The volume per atom and minimum direct gap of crystals that contain tin

None of the numbers in this table were measured. They are the volume per atom and minimum direct gap of 10 crystals that contain tin, computed with r2SCAN in VASP.

```
crystal,structure,volume per atom (Å³),minimum direct gap (eV)
SnSiO4,P312,19.3,2.664
NaSn2BiO6,P4/mmm,13.1,3.612
TiSn3Se8,R-3m,26.3,0.273
Si14GeSn,P-42m,21.1,0.497
Sr3Ti2SnO9,P4/mmm,12.5,2.654
Ca4SnPbO8,P2/m,13.5,2.575
Si2Sn,Imm2,24.7,0.856
SnO2,Pccn,18.1,1.201
NaLaHfSnO6,F-43m,13.3,3.636
BaZr2SnO6,Cmcm,14.8,2.908
```

The minimum direct gap ranges from 0.273 eV for TiSn3Se8 up to 3.636 eV for NaLaHfSnO6. As a rule of thumb, the volume per atom runs against the minimum direct gap here. A crystal whose minimum direct gap is larger mostly has a volume per atom that is smaller. Compare SnSiO4 and Ca4SnPbO8: the minimum direct gap is larger for SnSiO4 (2.664 eV, against 2.575 eV), while the volume per atom is larger (19.3 Å³, against 13.5 Å³). Of the crystals in the table, 7 contain oxygen. Their mean minimum direct gap is 2.750 eV, against 0.542 eV for the others. SnSiO4 and Sr3Ti2SnO9 are a near match in minimum direct gap (2.664 eV and 2.654 eV) but not in volume per atom, which is 19.3 Å³ for SnSiO4 and 12.5 Å³ for Sr3Ti2SnO9.